## Computed change in volume per atom and distance to the site's neighbours for point defects in crystals that contain molybdenum

Listed below are 13 point defects in crystals that contain molybdenum with their change in volume per atom and distance to the site's neighbours, each worked out in the unnamed plane-wave code with PBEsol.

```
crystal,crystal structure,defect,change in volume (%),mean distance to neighbours (Å)
Mo,bcc,6.25% Sr,3.01,2.7974
W3Mo2N5,Cm,16.7% Ta,0.57,2.1724
Mo3Sn,Pm-3n,"Pb-doped, cell of 32 atoms",0.44,2.8585
MoSn3O8,Cmmm,12.5% P,15.83,2.5270
GaMo2C,P6_3/mmc,"Sn-doped, cell of 32 atoms",1.51,2.9322
MoN,WC type,"V-doped, cell of 36 atoms",-0.82,2.1167
WMoSi4,Imma,"Ga-doped, cell of 36 atoms",0.45,2.6360
ZrMoN2,P-6m2,"C-doped, cell of 36 atoms",0.20,2.2587
TaMoN2,P-6,"Sn-doped, cell of 36 atoms",2.04,2.2667
Zr2Mo2SiC3,P6_3mc,8.33% Sc,-0.31,2.2903
Ti4MoN5,C2/m,"S-doped, cell of 30 atoms",3.87,2.3663
PtMo3,Pm-3n,"Cu-doped, cell of 32 atoms",-0.69,2.7245
HfNb3Mo2N6,P3m1,4.17% O,0.49,2.2735
```

In this table, the change in volume per atom and the distance to the site's neighbours show no clear relation to each other. The distance to the site's neighbours ranges from 2.1167 Å for V-doped MoN up to 2.9322 Å for Sn-doped GaMo2C. If we split the table, the 6 crystals that contain nitrogen come to a mean distance to the site's neighbours of 2.2424 Å, against 2.6808 Å for all others.